Crystals of space group Pbam: volume per atom and maximum atomic spin moment

The volume per atom and maximum atomic spin moment in the following table were computed in VASP with PBE, for 7 crystals of space group Pbam. The mean atomic mass needs no calculation of this kind, since it follows from the formula of each crystal.

| crystal | volume per atom (Å³) | mean atomic mass (u) | max. spin moment of an atom (μB) |
|---|---|---|---|
| CoRh4Pb2P | 16.36 | 114.49 | 1.13 |
| Ni2Au2RhB2 | 12.39 | 90.84 | 0.00 |
| Sc2Co2Os3B4 | 11.04 | 74.70 | 0.00 |
| Ca5Fe2As6 | 23.71 | 58.59 | 2.83 |
| Li2NiRh2Si2 | 13.52 | 47.79 | 0.00 |
| Sc2Co5B4 | 9.92 | 38.89 | 0.00 |
| Zr2MnB10 | 9.79 | 26.58 | 0.00 |

Looking down the columns, the crystals with the larger maximum atomic spin moment usually also have the larger volume per atom.